## Carbon interstitials: calculated density of states near the Fermi level, defect formation energy and maximum shift of a host atom

The table below lists the density of states near the Fermi level, defect formation energy and maximum shift of a host atom of 9 carbon interstitials, calculated with r2SCAN in the unnamed plane-wave code.

| crystal | crystal structure | defect | DOS within 0.4 eV of the Fermi level (states/eV per atom) | defect formation energy (eV) | max. shift of a host atom (Å) |
|---|---|---|---|---|---|
| Nb2AlC | P6_3/mmc | C interstitial, cell of 33 atoms | 0.351 | 0.9 | 0.18 |
| TiPdGe | P-62m | C interstitial, cell of 28 atoms | 0.534 | 1.4 | 0.19 |
| TaC | P6_3mc | C interstitial, cell of 37 atoms | 0.349 | 2.1 | 0.31 |
| W3Mo | Cmmm | C interstitial, cell of 37 atoms | 0.490 | 1.7 | 0.36 |
| Zr3Au | Pm-3n | C interstitial, cell of 33 atoms | 0.860 | 1.2 | 0.39 |
| NiSi2 | I4/mcm | C interstitial, +0.8% biaxial strain in the (001) plane, cell of 25 atoms | 0.270 | 1.7 | 0.41 |
| TiC | R-3m | C interstitial, +3% biaxial strain in the (111) plane, cell of 33 atoms | 0.179 | 2.9 | 0.44 |
| Ti3WC4 | R-3m | C interstitial, cell of 33 atoms | 0.267 | 5.0 | 0.48 |
| CaMgSi2Ge2 | R3m | C interstitial, cell of 25 atoms | 0.113 | 1.8 | 0.66 |

By and large, maximum shift of a host atom decreases as density of states near the Fermi level increases across these crystals. One exception: the C interstitial in Zr3Au has the higher density of states near the Fermi level (0.860 states/eV per atom against 0.351 states/eV per atom for the C interstitial in Nb2AlC), yet its maximum shift of a host atom (0.39 Å) is larger than that of the C interstitial in Nb2AlC (0.18 Å). Maximum shift of a host atom ranges from 0.18 Å for the C interstitial in Nb2AlC up to 0.66 Å for the C interstitial in CaMgSi2Ge2. Each defect is neutral, and its energy is given for atoms exchanged with the pure elements.